Crystals of space group F-43m: calculated maximum zone-centre phonon frequency without LO shift, lattice parameter a and minimum optical phonon frequency

The values of maximum zone-centre phonon frequency without LO shift, lattice parameter a and minimum optical phonon frequency below were calculated, not measured. They cover 6 crystals of space group F-43m and were obtained with PW91 in SIESTA 5.4.2.

| crystal | max. phonon at Γ, no LO shift (cm⁻¹) | a (Å) | min. optical phonon at Γ (cm⁻¹) |
|---|---|---|---|
| CsClO4 | 996 | 7.94 | 65.96 |
| MgZnIn4O8 | 568 | 9.09 | 79.57 |
| Li2InNi | 418 | 6.22 | 155.04 |
| Li2InPd | 379 | 6.44 | 129.05 |
| ScZnAlPd | 260 | 6.38 | 110.67 |
| LuZnAlPd | 217 | 6.53 | 103.48 |

The lattice parameter a and the minimum optical phonon frequency tend to move in opposite directions. The tendency does not hold for MgZnIn4O8 and CsClO4. MgZnIn4O8 has a larger lattice parameter a (9.09 Å vs. 7.94 Å). Its minimum optical phonon frequency is nonetheless higher (79.57 cm⁻¹ vs. 65.96 cm⁻¹).

Averaged over the 3 crystals that contain palladium, the lattice parameter a is 6.45 Å. The remaining crystals give 7.75 Å. The largest lattice parameter a belongs to MgZnIn4O8. The smallest belongs to Li2InNi.